Crystals of space group C2/m: minimum direct gaps

In this example, 12 crystals of space group C2/m are compared. Their minimum direct gaps were calculated with LAK, using VASP. Before these calculations, the crystal structures had been relaxed with r2SCAN. Unlike the other values, the mean atomic mass is not a calculated result. It is taken from the formula.

```
crystal,mean atomic mass (u),minimum direct gap (eV)
ScAl5N6,22,4.0
Sc5Al3N8,26,1.2
TiO2,27,3.6
Sc2O3,28,4.6
Na3In2CoO6,38,2.6
Y5Al3N8,40,1.7
ZrO2,41,5.3
ZrHfO4,56,5.6
NaBiO3,56,1.7
HfO2,70,6.0
In6Br5Cl,94,1.5
Cd2Pb3Se5,124,1.8
```

Of all crystals in the table, HfO2 has the largest minimum direct gap, 6.0 eV, while Sc5Al3N8 has the smallest minimum direct gap, 1.2 eV. A clear link between minimum direct gap and mean atomic mass is not apparent in this set of crystals. A mean minimum direct gap of 4.2 eV is found for the 7 crystals that contain oxygen, and one of 2.0 eV for all the others.